The table lists 9 crystals with the cubic perovskite structure. For each one it gives the mean nearest-neighbour distance and elastic constant C44. All values were calculated with PW91 in SIESTA 5.4.2.

```
crystal  mean nearest-neighbour distance (Å)  C44 (GPa)
CsHgF3                                  2.52       11.4
CsCaF3                                  2.47       23.3
PbZrO3                                  2.27       65.5
HfPbO3                                  2.25       70.2
SnPbO3                                  2.25       69.1
BaTiO3                                  2.18      126.4
PbTiO3                                  2.15       98.9
SrTiO3                                  2.13      114.1
CaTiO3                                  2.10      104.3
```

The elastic constant C44 ranges from 11.4 GPa for CsHgF3 up to 126.4 GPa for BaTiO3. Sort the crystals by elastic constant C44, and the mean nearest-neighbour distance mostly falls as you go. Not every crystal fits. BaTiO3 has a higher elastic constant C44 than CaTiO3, 126.4 GPa against 104.3 GPa. Yet its mean nearest-neighbour distance is larger, 2.18 Å against 2.10 Å.